The table below lists the electron affinity, ionisation energy and band gap I have calculated so far for 6 single layers, using LDA+SOC in VASP 6.6.1. Before these calculations, the structures had been relaxed with PBE+D3(BJ).

| crystal | electron affinity (eV) | ionisation energy (eV) | band gap (eV) |
|---|---|---|---|
| ZrS2 | 5.6 | 6.5 | 0.927 |
| SnS2 | 5.5 | 6.9 | 1.442 |
| BiSbTe3 | 4.9 | 5.2 | 0.289 |
| BiSbTe2S | 4.9 | 5.2 | 0.350 |
| PtS2 | 4.8 | 6.5 | 1.681 |
| PtSe2 | 4.6 | 5.7 | 1.086 |

I see a general tendency for a higher ionisation energy to go with a larger band gap. The trend fails for ZrS2 and PtSe2. ZrS2 leads in ionisation energy, 6.5 eV to 5.7 eV, and yet its band gap of 0.927 eV is smaller than the 1.086 eV of PtSe2. PtS2 comes out with the largest band gap in the table, 1.681 eV, while the smallest band gap, 0.289 eV, belongs to BiSbTe3.